The density and volume per atom of elemental crystals

For 7 elemental crystals, the density and volume per atom were calculated with PBE in VASP 6.6.1, and the results are collected in the following table.

```
crystal  structure  density (g/cm³)  volume per atom (Å³)
Cd           Im-3m            6.382                 29.25
Ba            R-3m            3.605                 63.26
Zn           P2_13            7.133                 15.22
Sb             R32            5.917                 34.17
P            Pm-3n            3.504                 14.68
Bi           Im-3m            8.611                 40.30
As             fcc            6.439                 19.32
```

The volume per atom and the density do not appear to be related in any clear way for the crystals listed here. The density of a crystal is the mean atomic mass divided by the volume per atom. With the mass in u and the volume in Å³, the quotient is multiplied by 1.6605 to obtain the density in g/cm³. At one end of the range lies Ba, with a volume per atom of 63.26 Å³, and at the other end lies P, with a volume per atom of 14.68 Å³.